The following table gives the bulk modulus, shear modulus and Poisson's ratio of 13 crystals of three elements. The values are results of CHGNet 0.3.0 calculations carried out in the chgnet package.

```
crystal          structure  bulk modulus (GPa)  shear modulus (GPa)  Poisson's ratio
MgBe2N2              P-3m1                 178                   96             0.27
MoTe2O9             P4/mmm                 169                   97             0.26
GaInN2              Pmn2_1                 135                   43             0.36
Mg5CoO6               P3m1                 100                   32             0.36
ScInO3                 R3c                 140                   54             0.33
MgBe2As2             P-3m1                  86                   13             0.43
Er2Si2O7              C2/m                 136                   52             0.33
LiTaO3                 R3c                 106                   64             0.25
VSn3O8                Immm                 153                   49             0.36
HfGeO4                R-3m                 233                   59             0.38
Mg3NiO4              Pm-3m                 136                   69             0.28
BaZrO3    cubic perovskite                 149                   69             0.30
K2NiF6               Fm-3m                  23                   10             0.30
```

Of the crystals in the table, HfGeO4 has the highest bulk modulus, at 233 GPa, and K2NiF6 the lowest, at 23 GPa. The bulk modulus and the shear modulus broadly go together: crystals whose bulk modulus is higher mostly have a higher shear modulus. An exception is VSn3O8: its bulk modulus is higher than that of LiTaO3 (153 GPa against 106 GPa), yet its shear modulus is lower (49 GPa against 64 GPa).